Calculated volume per atom and density for crystals of two elements

This table lists the volume per atom and density of 10 crystals of two elements, calculated with SCAN in VASP. The column of mean atomic mass is computed from composition, not from the calculations.

```
crystal              volume per atom (Å³)  density (g/cm³)  mean atomic mass (u)
Be3C (I4/mmm)                         7.0             2.33                    10
AlN (P6_3/mmc)                        9.7             3.53                    20
HfO2 (fluorite)                      10.6            10.97                    70
HfBe2 (P6/mmm)                       12.9             8.45                    66
TaF3 (ReO3 type)                     16.9             5.84                    59
AlP (zinc blende)                    20.4             2.36                    29
Au2Pb (cubic Laves)                  21.1            15.73                   200
HfSb2 (P4/nmm)                       23.7             9.85                   141
CdSe (wurtzite)                      28.7             5.53                    96
YSb (rock salt)                      29.6             5.90                   105
```

In general, a higher density is accompanied by a higher mean atomic mass, with some exceptions. HfO2 and YSb run against the tendency: with a density of 10.97 g/cm³ against 5.90 g/cm³, HfO2 has the higher density, whereas its mean atomic mass, 70 u against 105 u, is lower. That YSb is less dense than HfO2 while having heavier atoms is explained by the space they occupy. Each atom of YSb takes up 29.6 Å³, against 10.6 Å³ in HfO2. HfBe2 and CdSe also do not follow the tendency. The density of HfBe2 is 8.45 g/cm³ and that of CdSe is 5.53 g/cm³, so HfBe2 has the higher density. Its mean atomic mass, however, is 66 u, which is lower than the 96 u of CdSe. Compared with HfBe2, CdSe has heavier atoms, yet a lower density. The explanation is its volume per atom of 28.7 Å³, which exceeds the 12.9 Å³ of HfBe2. The mean density is 9.76 g/cm³ for the 3 crystals that contain hafnium and 5.89 g/cm³ for the rest of the table. Of the crystals listed, Au2Pb has the highest density (15.73 g/cm³) and Be3C the lowest (2.33 g/cm³).